We calculated the mean nearest-neighbour distance and surface energy of 17 films that contain yttrium with PET-MAD-S 1.6, using UPET. The results are summarized in the table.

```
crystal	crystal structure	film	mean nearest-neighbour distance (Å)	surface energy (J/m²)
Na3YCl6(11-20)	R-3	14.1 Å	2.64	0.312
YS(001)	rock salt	13.8 Å	2.72	0.598
YSi2(11-20)	P6/mmm	10.2 Å	2.57	0.704
Y2Al3As2(001)	C2/m	7.0 Å	2.75	0.760
YPd2Sb2(100)	P4/nmm	6.7 Å	2.70	0.791
YBiO3(11-20)	P3m1	5.6 Å	2.14	0.792
YSc2In2N5(010)	Imm2	4.6 Å	2.25	1.086
Y2CoAgSb2(11-20)	R3m	6.8 Å	2.68	1.111
YNi(010)	Pnma	4.1 Å	2.48	1.344
YPt2Si2(100)	P4/nmm	6.3 Å	2.51	1.468
YAlSi(110)	Cmcm	7.4 Å	2.69	1.566
YHfCoNi(010)	Pmc2_1	10.3 Å	2.52	1.580
YSc5N6(100)	C2/m	13.8 Å	2.22	1.600
YGaO3(001)	C2/m	18.1 Å	1.93	1.686
YAl2InN4(11-20)	R3m	7.8 Å	2.04	1.826
YNi2B2C(100)	I4/mmm	7.0 Å	1.83	2.289
YRu2Si2(100)	I4/mmm	4.1 Å	2.45	2.363
```

The surface energy ranges from 0.312 J/m² for Na3YCl6(11-20) to 2.363 J/m² for YRu2Si2(100). On the whole, the mean nearest-neighbour distance and the surface energy move in opposite directions: a larger mean nearest-neighbour distance mostly goes with a lower surface energy.

One exception is YHfCoNi(010). Its mean nearest-neighbour distance of 2.52 Å is larger than the 2.14 Å of YBiO3(11-20), but its surface energy, 1.580 J/m², is higher than that of YBiO3(11-20), 0.792 J/m². The mean nearest-neighbour distance of YS(001), 2.72 Å, is close to the 2.69 Å of YAlSi(110). Their values of the surface energy are well apart, 0.598 J/m² and 1.566 J/m². The mean surface energy is 1.738 J/m² among the 3 crystals that contain nickel and 1.190 J/m² among those that do not.